Below are the minimum optical phonon frequency and lattice parameter a for 17 crystals with the rutile structure. All values were calculated with r2SCAN using the unnamed code.

\begin{tabular}{lrr}
\hline
crystal & min. optical phonon at Γ (cm⁻¹) & a (Å) \\
\hline
MgCl2 & 18.30 & 5.95 \\
TiS2 & 51.77 & 5.86 \\
VS2 & 52.06 & 5.70 \\
IrSe2 & -92.61 & 5.65 \\
RuSe2 & -46.75 & 5.64 \\
IrS2 & -87.18 & 5.35 \\
RuS2 & -32.45 & 5.34 \\
ThO2 & 67.03 & 5.26 \\
CeO2 & 64.96 & 5.11 \\
PbO2 & 41.17 & 4.99 \\
WO2 & 131.65 & 4.97 \\
MoO2 & 129.03 & 4.91 \\
ZrO2 & 118.82 & 4.87 \\
ZnF2 & 57.88 & 4.70 \\
MgF2 & 84.37 & 4.62 \\
MgH2 & 196.46 & 4.48 \\
RuO2 & 182.22 & 4.48 \\
\hline
\end{tabular}

For RuO2 4.48 Å, RuS2 5.34 Å, RuSe2 5.64 Å, where a single element moves down its group, the lattice parameter a rises every time. In most cases, a crystal with a larger lattice parameter a has a lower minimum optical phonon frequency. TiS2 goes against this tendency. Its lattice parameter a is larger than that of IrS2 (5.86 Å against 5.35 Å), yet its minimum optical phonon frequency, 51.77 cm⁻¹, is higher than the −87.18 cm⁻¹ of IrS2. Imaginary phonon frequencies appear in this table with a minus sign. Any such value indicates that the structure, as given, is not stable.